Let's start with the table. It has 7 crystals of two elements, and the density and volume per atom for each come from calculations with PBE in VASP.

| crystal | structure | density (g/cm³) | volume per atom (Å³) |
|---|---|---|---|
| CdS5 | P2_12_12 | 2.3 | 32.7 |
| NaY3 | I4/mmm | 3.7 | 32.5 |
| Si3Ge | I4/mmm | 3.8 | 17.0 |
| AsSe2 | C222 | 4.9 | 26.4 |
| FeSi2 | P4/mmm | 5.0 | 12.5 |
| Mo3Si4 | P6/mmm | 6.2 | 15.2 |
| Pt2Ir | F-43m | 17.8 | 18.1 |

If you sort by density, the volume per atom mostly goes down, so a higher density tends to come with a smaller volume per atom. Against the trend, Pt2Ir has a higher density than FeSi2, 17.8 g/cm³ against 5.0 g/cm³, and a volume per atom that is larger, 18.1 Å³ against 12.5 Å³. For Pt2Ir, the volume per atom is larger than for FeSi2, yet the density is higher. Since density is mean atomic mass over volume per atom, the heavier average atom of Pt2Ir (194 u compared with 37 u) accounts for this. The volume per atom spans from 12.5 Å³ for FeSi2 up to 32.7 Å³ for CdS5.